Calculations with PBEsol in Quantum ESPRESSO gave the band gap, effective electron mass and mean nearest-neighbour distance shown here for 11 crystals that contain oxygen.

```
crystal,structure,band gap (eV),electron mass (mₑ),mean nearest-neighbour distance (Å)
HfSiCO6,P1,4.74,1.86,1.5192
ZrHfSiGeO8,I-4,4.31,1.54,1.7878
CO2,P4_12_12,6.55,0.93,1.3725
Ca2MgO3,P-3m1,3.96,0.66,2.2774
SiO2,Ima2,5.73,0.61,1.6157
ZrCu2WO6,R-3,0.48,0.53,1.9595
LiZnPO4,I-4,4.22,0.53,1.6726
La2MgGeO6,P4/mmm,2.97,0.51,2.0332
Sc3Zn2InO8,R-3m,2.93,0.34,2.0438
BaAlGaBr2O3,P-62c,2.65,0.33,2.1858
ZnCdGe2O6,R3,1.96,0.21,1.9300
```

The table shows a tendency for the effective electron mass to be larger in crystals whose band gap is larger. An exception is Sc3Zn2InO8: its band gap is larger than that of ZrCu2WO6 (2.93 eV against 0.48 eV), but its effective electron mass is smaller (0.34 mₑ against 0.53 mₑ). For the 3 entries that contain silicon, the mean effective electron mass is 1.34 mₑ, compared with 0.51 mₑ for all other entries. ZnCdGe2O6 has the smallest effective electron mass in the table, at 0.21 mₑ. The largest effective electron mass, 1.86 mₑ, is found for HfSiCO6.